Data: density, band gap and volume per atom of 10 crystals of space group C2/m that contain oxygen, each value calculated in CP2K 2026.2 with PBEsol.

```
crystal,density (g/cm³),band gap (eV),volume per atom (Å³)
Lu2O3,10.358,3.72,12.76
TaPb2BiO6,9.808,1.65,15.24
BaBiO3,7.664,0.00,17.09
Sr2TaBiO6,7.387,2.38,14.86
Sr2SnPbO6,6.855,0.95,14.46
HfNb3O8,6.768,0.00,11.96
Sr4GeSnO8,5.578,2.34,14.24
SiGe3O8,5.570,1.65,9.29
In2Ge2O7,5.528,1.66,13.30
LuScTi2O7,4.781,3.64,13.50
```

With volume per atom values of 13.30 Å³ and 13.50 Å³, In2Ge2O7 and LuScTi2O7 are nearly alike in this respect, yet their band gap is 1.66 eV and 3.64 eV, respectively. Sorting by the volume per atom does not give any clear pattern in the band gap.